### Point defects in crystals that contain nitrogen: distance to the site's neighbours and change in volume per atom

The table below gives the distance to the site's neighbours and change in volume per atom of 12 point defects in crystals that contain nitrogen, as calculated with PBEsol in Quantum ESPRESSO.

| crystal | crystal structure | defect | mean distance to neighbours (Å) | change in volume (%) |
|---|---|---|---|---|
| YSc2In2N5 | I4mm | 25% Ti | 2.26 | −0.6 |
| YAl2InN4 | P3m1 | Ti-doped, +3% biaxial strain in the (0001) plane, cell of 32 atoms | 2.01 | −0.5 |
| HfNbN2 | P-6m2 | Ta-doped, cell of 36 atoms | 2.22 | −0.5 |
| ZrN | NiAs type | 12.5% Hf | 2.26 | −0.4 |
| Zr4CN3 | R-3m | 8.33% O | 2.34 | 0.1 |
| HfMoN2 | P-6m2 | Zr-doped, cell of 36 atoms | 2.32 | 0.2 |
| GaAlN2 | Pmn2_1 | Zn-doped, cell of 32 atoms | 2.00 | 0.2 |
| TaNbN2 | Pmm2 | 25% O | 2.24 | 0.7 |
| ZrTiN2 | P-6m2 | 11.1% Hf | 2.20 | 1.2 |
| YSc2InN4 | Pmm2 | 25% C, +2% biaxial strain in the (001) plane | 2.37 | 1.8 |
| AlGa3P2N2 | P3m1 | Ge-doped, cell of 32 atoms | 2.33 | 4.3 |
| Si3Ge3N8 | Imm2 | In-doped, cell of 28 atoms | 2.14 | 4.6 |

The change in volume per atom ranges from −0.6 % for YSc2In2N5 with 25% Ti to 4.6 % for In-doped Si3Ge3N8. Within this set of crystals, the change in volume per atom shows no evident dependence on the distance to the site's neighbours. Although the distance to the site's neighbours of Zr4CN3 with 8.33% O (2.34 Å) is close to that of Ge-doped AlGa3P2N2 (2.33 Å), their changes in volume per atom differ markedly: 0.1 % against 4.3 %.